What follows is a table of volume per atom, longitudinal speed of sound, transverse speed of sound and Poisson's ratio for 16 crystals of three elements, computed with PET-OMat-S in UPET.

| crystal | structure | volume per atom (Å³) | longitudinal speed of sound (km/s) | transverse speed of sound (km/s) | Poisson's ratio |
|---|---|---|---|---|---|
| Mg3Te2Se | Immm | 24.74 | 4.5 | 2.7 | 0.22 |
| YTlSe2 | R-3m | 29.51 | 3.3 | 1.9 | 0.26 |
| Mn2Fe5Co | C2/m | 11.28 | 5.6 | 3.2 | 0.26 |
| FeCo2Ni | P4/mmm | 11.01 | 5.7 | 3.1 | 0.29 |
| Ta3NbC2 | P3m1 | 14.04 | 5.3 | 2.9 | 0.30 |
| Fe3PdIr3 | R3 | 13.62 | 4.6 | 2.5 | 0.30 |
| MnFe3Co2 | P-3m1 | 11.22 | 6.2 | 3.3 | 0.31 |
| CoNi2Cu2 | R3m | 11.14 | 5.6 | 2.9 | 0.31 |
| Al8Co3Ni | Pm-3m | 15.14 | 6.5 | 3.3 | 0.32 |
| Fe9CoPt2 | P4/mmm | 12.60 | 4.9 | 2.4 | 0.34 |
| Cu4GeTe5 | R-3m | 21.62 | 3.6 | 1.8 | 0.34 |
| LaZnCu | Imm2 | 21.30 | 3.3 | 1.5 | 0.37 |
| NiAuSn | I4/mmm | 17.86 | 3.5 | 1.5 | 0.38 |
| CuAuSb2 | P-3m1 | 22.07 | 3.3 | 1.4 | 0.39 |
| InAu2Sb3 | Imm2 | 28.93 | 2.9 | 1.2 | 0.41 |
| Ga8AuSb | C222 | 20.78 | 3.0 | 1.2 | 0.41 |

In general, a higher longitudinal speed of sound goes with a smaller volume per atom in this table. An exception shows up with Mg3Te2Se, whose longitudinal speed of sound of 4.5 km/s is higher than that of Ga8AuSb (3.0 km/s). Its volume per atom, 24.74 Å³, is nonetheless larger than the 20.78 Å³ of Ga8AuSb. Mean volume per atom: 12.06 Å³ for the 6 crystals that contain cobalt, 21.45 Å³ for all the others. Of all entries, YTlSe2 shows the largest volume per atom, 29.51 Å³, and FeCo2Ni the smallest, 11.01 Å³.